Computed maximum shift of a host atom, defect formation energy and outward shift of the neighbours across arsenic vacancies in crystals that contain phosphorus

This section collects maximum shift of a host atom, defect formation energy and outward shift of the neighbours for 9 arsenic vacancies in crystals that contain phosphorus. The values are results of SevenNet-l3i5 calculations carried out with SevenNet 0.13.0.

```
crystal     crystal structure                                                defect  max. shift of a host atom (Å)  defect formation energy (eV)  mean outward shift of neighbours (Å)
In3As2P                  P3m1            As vacancy (site 2 of 2), cell of 23 atoms                            1.2                         2.115                                  -0.4
Al5As3P2                  R3m            As vacancy (site 3 of 3), cell of 39 atoms                            0.6                         3.664                                  -0.3
GaIn3As2P2               P3m1  As vacancy (next to 1 Ga and 3 In), cell of 31 atoms                            0.5                         1.941                                  -0.3
In2AsP                   Pmm2            As vacancy (site 3 of 3), cell of 23 atoms                            0.9                         2.234                                  -0.3
Ga2AsP                     Cm            As vacancy (site 1 of 2), cell of 31 atoms                            0.5                         2.616                                  -0.2
Ga5As4P                   R3m            As vacancy (site 4 of 4), cell of 29 atoms                            0.1                         2.607                                  -0.1
GaIn3As3P                Amm2  As vacancy (next to 2 Ga and 2 In), cell of 31 atoms                            0.2                         2.579                                   0.0
AlIn2AsP2                Imm2                          As vacancy, cell of 29 atoms                            0.2                         3.166                                   0.0
Hf2AsP               P6_3/mmc                          As vacancy, cell of 31 atoms                            0.1                         3.375                                   0.1
```

Among these crystals, the As vacancy in Hf2AsP has the largest outward shift of the neighbours (0.1 Å), while the As vacancy in In3As2P has the smallest (-0.4 Å). The outward shift of the neighbours and the maximum shift of a host atom tend to move in opposite directions: a larger outward shift of the neighbours usually comes with a smaller maximum shift of a host atom. An exception is found in the As vacancy in GaIn3As3P and the As vacancy in Ga5As4P. The outward shift of the neighbours is 0.0 Å for the As vacancy in GaIn3As3P and -0.1 Å for the As vacancy in Ga5As4P, so the As vacancy in GaIn3As3P has the larger outward shift of the neighbours, while its maximum shift of a host atom, 0.2 Å, is larger than that of the As vacancy in Ga5As4P, 0.1 Å.